This entry collects 10 antimony-doped crystals that contain phosphorus. For each one I list the change in volume per atom and gap between filled and empty levels, calculated in VASP at the r2SCAN level.

| crystal | crystal structure | defect | change in volume (%) | gap between filled and empty levels (eV) |
|---|---|---|---|---|
| In2AsP | Pmn2_1 | Sb-doped, cell of 32 atoms | 1.4 | 0.5 |
| Al5GaAs2P4 | Cm | Sb-doped, cell of 36 atoms | 2.1 | 1.7 |
| In6As5P | Pm | Sb-doped, cell of 24 atoms | 1.9 | 0.1 |
| CaCd2P2 | P-3m1 | Sb-doped, cell of 30 atoms | 0.2 | 0.0 |
| CdP2 | Pna2_1 | Sb-doped, cell of 24 atoms | 3.1 | 1.6 |
| AlGa4As4P | R3m | Sb-doped, cell of 30 atoms | 1.7 | 1.0 |
| In3AsP2 | Pmm2 | Sb-doped, cell of 24 atoms | 1.8 | 0.5 |
| Al5GaAs3P2N | Cm | Sb-doped, cell of 36 atoms | 2.3 | 0.2 |
| CdSnP2 | I-42d | Sb-doped, cell of 32 atoms | 0.9 | 0.0 |
| In5As4P | R3m | Sb-doped, cell of 30 atoms | 1.5 | 0.1 |

Mean gap between filled and empty levels: 1.0 eV over the 3 crystals that contain gallium, 0.4 eV over all others. The gap between filled and empty levels and the change in volume per atom tend to rise together in this table, although a few rows break the pattern. Compare Sb-doped In2AsP and Sb-doped In6As5P. The gap between filled and empty levels of Sb-doped In2AsP is larger (0.5 eV against 0.1 eV), and still its change in volume per atom is smaller (1.4 % against 1.9 %). Sb-doped AlGa4As4P and Sb-doped Al5GaAs3P2N likewise do not fit. I get a larger gap between filled and empty levels for Sb-doped AlGa4As4P (1.0 eV) than for Sb-doped Al5GaAs3P2N (0.2 eV), and still the change in volume per atom of Sb-doped AlGa4As4P (1.7 %) is smaller than that of Sb-doped Al5GaAs3P2N (2.3 %).